The elastic constant C12 and elastic constant C11 of crystals that contain sodium

Using UPET at the PET-MAD-S 1.6 level, the elastic constant C12 and elastic constant C11 were worked out for 12 crystals that contain sodium, as the table shows.

| crystal | structure | C12 (GPa) | C11 (GPa) |
|---|---|---|---|
| Cs2NaBiF6 | P4/mmm | 20.99 | 111.0 |
| KNaGeF6 | F-43m | 18.28 | 81.3 |
| Na2WS4 | spinel | 16.09 | 59.0 |
| Na3VSe4 | I-43m | 15.70 | 47.8 |
| Na6BiSb | P-6m2 | 15.75 | 42.6 |
| NaN3 | R-3m | 12.37 | 36.0 |
| Na4PBr2N | P3m1 | 31.73 | 28.7 |
| Na2NCl | P-6m2 | 37.12 | 25.0 |
| Na4PI2N | P3m1 | 29.66 | 21.5 |
| Na2BrN | P-6m2 | 30.02 | 16.4 |
| Na2TlBC2 | P-6m2 | 333.42 | 9.3 |
| Na2IN | P-6m2 | 32.28 | 5.3 |

At one end of the range was Cs2NaBiF6, with an elastic constant C11 of 111.0 GPa. At the other was Na2IN, with 5.3 GPa. Crystals with a higher elastic constant C11 mostly had a lower elastic constant C12. A counterexample came from Cs2NaBiF6 and NaN3: with 111.0 GPa the elastic constant C11 of Cs2NaBiF6 was higher than the 36.0 GPa of NaN3, but its elastic constant C12 of 20.99 GPa was higher than 12.37 GPa.